For 14 scandium-doped crystals, the distance to the site's neighbours, change in volume per atom and maximum gap near the Fermi level were calculated with PBEsol, using Quantum ESPRESSO 7.5, and are collected in the table below.

```
crystal	crystal structure	defect	mean distance to neighbours (Å)	change in volume (%)	max. gap near the Fermi level (eV)
LaYAl2O6	Imm2	Sc-doped, cell of 40 atoms	2.5928	-1.44	3.843
ZrHf3O8	Pmm2	Sc-doped, cell of 24 atoms	2.0901	-0.06	4.385
TiO2	Pnma	Sc-doped, cell of 24 atoms	2.0262	3.56	2.707
ZrTiO4	I-4m2	Sc-doped, −1% biaxial strain in the (001) plane, cell of 30 atoms	2.0714	1.28	2.679
GaN	wurtzite	Sc-doped, cell of 36 atoms	2.0539	1.30	2.072
YGaN2	P-4m2	Sc-doped, cell of 32 atoms	2.0803	-1.52	0.593
SrCdF4	R-3m	Sc-doped, cell of 24 atoms	2.1700	-1.90	3.742
MgO2	R-3m	Sc-doped, cell of 24 atoms	2.1016	2.83	1.512
Ba2TiSnO6	Fm-3m	Sc-doped, cell of 40 atoms	2.0675	1.83	2.888
TiSnPb2O6	P4mm	Sc-doped, cell of 40 atoms	2.1059	0.44	2.400
GaAlN2	P3m1	Sc-doped, cell of 32 atoms	2.0395	2.02	2.660
InP	zinc blende	Sc-doped, cell of 32 atoms	2.5375	0.11	0.859
SrHf2PbO6	I-42m	Sc-doped, cell of 40 atoms	2.0900	-0.55	3.348
HfTiO4	Pmn2_1	Sc-doped, cell of 24 atoms	2.0411	2.62	3.460
```

No crystal in the table has a change in volume per atom above that of Sc-doped TiO2, which is 3.56 %, and none has one below that of Sc-doped SrCdF4, which is -1.90 %. Crystals with a larger change in volume per atom tend to have a smaller distance to the site's neighbours, though not without exception. An exception can be seen in Sc-doped MgO2 and Sc-doped ZrTiO4. With a change in volume per atom of 2.83 % against 1.28 %, Sc-doped MgO2 has the larger change in volume per atom, and still its distance to the site's neighbours is larger: 2.1016 Å against 2.0714 Å for Sc-doped ZrTiO4. Another case is Sc-doped TiSnPb2O6 against Sc-doped YGaN2. With 0.44 %, Sc-doped TiSnPb2O6 has a larger change in volume per atom than Sc-doped YGaN2, which has -1.52 %. Even so, the distance to the site's neighbours of Sc-doped TiSnPb2O6, 2.1059 Å, is larger than that of Sc-doped YGaN2, 2.0803 Å. The 5 crystals that contain titanium have a mean change in volume per atom of 1.95 %. For the others, the mean is 0.09 %.